### Results for crystals of three elements: density and Young's modulus

The table lists the density and Young's modulus of 16 crystals of three elements, all calculated with PET-OMat-S in UPET.

| crystal | structure | density (g/cm³) | Young's modulus (GPa) |
|---|---|---|---|
| Hf3Ti4N7 | Immm | 9.2 | 360.85 |
| AlGaW6 | Pm-3 | 15.9 | 301.23 |
| NiPtIr2 | P3m1 | 18.8 | 246.59 |
| MnFeGe2 | P2_1 | 8.1 | 186.76 |
| InBO3 | R-3c | 5.3 | 181.43 |
| CrPd3Pt | Cm | 12.6 | 168.23 |
| TiAl3Cu | P3m1 | 3.8 | 118.40 |
| CuAuPd2 | P3m1 | 12.9 | 116.37 |
| CrCoSb4 | P2/m | 7.8 | 108.36 |
| Al4InSb5 | Imm2 | 4.4 | 63.86 |
| Si2Ge3Sn5 | R3m | 4.9 | 63.07 |
| La2TeS2 | P-3m1 | 5.1 | 57.48 |
| Ca2GeSn | Amm2 | 4.0 | 57.30 |
| ZnIn2S4 | Ama2 | 4.0 | 46.95 |
| CaMg2Al2 | Cm | 1.9 | 46.43 |
| Mg4TeSe3 | P-43m | 3.3 | 38.40 |

The table shows a tendency for the Young's modulus to rise along with the density. An exception appears between La2TeS2 (density 5.1 g/cm³, Young's modulus 57.48 GPa) and TiAl3Cu (density 3.8 g/cm³, Young's modulus 118.40 GPa). The density is higher for La2TeS2, but its Young's modulus is lower. The density is highest for NiPtIr2 at 18.8 g/cm³ and lowest for CaMg2Al2 at 1.9 g/cm³.